Calculations with r2SCAN+rVV10 in VASP 6.6.1 gave the band gap and density of the 9 crystals of space group Pm that contain selenium listed here.

```
crystal,band gap (eV),density (g/cm³)
ZrMoTe2Se2,0.000,6.64
SnSeS,1.035,5.14
ZrHf3Te3Se5,0.000,7.04
ZrWMo2Te6Se2,0.000,7.48
Mo4TeSe3S4,0.894,6.05
Ge8Se7S,1.057,5.17
Ge2SeS,1.151,4.75
W4TeSe3S4,1.029,8.44
Sn4TeSe2S,0.655,5.86
```

Crystals with a larger band gap tended to have a lower density. The tendency did not hold for W4TeSe3S4 and ZrMoTe2Se2. With a larger band gap (1.029 eV against 0.000 eV), W4TeSe3S4 nevertheless had the higher density of the two (8.44 g/cm³ against 6.64 g/cm³). A mean density of 6.92 g/cm³ was found for the 6 crystals that contain tellurium, compared with 5.02 g/cm³ for the remainder.